Calculations with VASP at the HSE06 level supply the ionisation energy and minimum direct gap of the 11 films that contain tellurium assembled in the table. The structures had been optimised beforehand with PBEsol, a different method from that of the present calculations.

```
crystal            crystal structure    film  ionisation energy (eV)  minimum direct gap (eV)
TeO2(101)                   P4_12_12   4.1 Å                    6.52                     3.20
Cd3TeSeS(11-20)                 P3m1   6.5 Å                    6.07                     2.42
CdHgTeSe(11-20)                  R3m   6.7 Å                    5.73                     1.68
Mg3Te2S(11-20)                 P-3m1   8.0 Å                    5.37                     1.87
Pb3TeSeS(100)                   I4mm   4.4 Å                    5.19                     1.98
Sc2Ge2Te3Se2(010)                 Cm   5.7 Å                    5.12                     1.88
Al2TeC(11-20)                    R3m   7.2 Å                    5.11                     1.58
Ge2TeS(010)                       Cm  11.9 Å                    5.01                     1.17
GeSnSb2Te5(010)                   Cm  12.2 Å                    4.82                     0.99
Sn2TeS(11-20)                   R-3m   8.5 Å                    4.74                     1.15
Pb4TeSe2S(110)                  P4mm   9.2 Å                    4.60                     1.05
```

The largest minimum direct gap in the set belongs to TeO2(101) (3.20 eV), and the smallest to GeSnSb2Te5(010) (0.99 eV). On the whole, the ionisation energy and the minimum direct gap rise together: where the ionisation energy is higher, the minimum direct gap is usually larger too. One pair that goes against it is CdHgTeSe(11-20) and Pb3TeSeS(100). Although CdHgTeSe(11-20) has the higher ionisation energy, 5.73 eV compared with 5.19 eV, its minimum direct gap of 1.68 eV is smaller than the 1.98 eV of Pb3TeSeS(100).